Computed density of states near the Fermi level, substitution energy and change in volume per atom for point defects in crystals that contain phosphorus

Calculations with PBEsol, carried out in VASP, provide the density of states near the Fermi level, substitution energy and change in volume per atom of the 11 point defects in crystals that contain phosphorus listed in the table below.

| crystal | crystal structure | defect | DOS within 0.4 eV of the Fermi level (states/eV per atom) | substitution energy (eV) | change in volume (%) |
|---|---|---|---|---|---|
| Ga3SbAsP | P3m1 | Si-doped, cell of 24 atoms | 0.09 | 0.2 | -2.85 |
| Nb2Cd3P4 | P-43m | Ag-doped, cell of 36 atoms | 0.56 | -0.2 | -0.53 |
| Ga2SbP | P3m1 | Sn-doped, cell of 36 atoms | 0.10 | 0.4 | -0.32 |
| B3PN2 | P3m1 | C-doped, cell of 24 atoms | 0.04 | 1.1 | 0.09 |
| Cu3PTe4 | I-42m | Zn-doped, cell of 32 atoms | 0.31 | -0.2 | 0.88 |
| SnP | rock salt | Bi-doped, cell of 32 atoms | 0.33 | 0.5 | 0.90 |
| TaNbMoP3 | R3 | As-doped, cell of 24 atoms | 0.38 | 0.9 | 0.90 |
| InPd5P | P4/mmm | As-doped, cell of 28 atoms | 0.21 | 0.7 | 1.07 |
| AlGa3PN3 | P3m1 | O-doped, cell of 32 atoms | 0.10 | -0.9 | 1.26 |
| In3Sb2P | P3m1 | Te-doped, cell of 24 atoms | 0.13 | -0.1 | 1.31 |
| GaSbP6 | R3m | Pb-doped, +2% biaxial strain in the (0001) plane, cell of 32 atoms | 0.22 | 0.3 | 3.17 |

Within this table, the substitution energy and the density of states near the Fermi level show no clear relation to each other.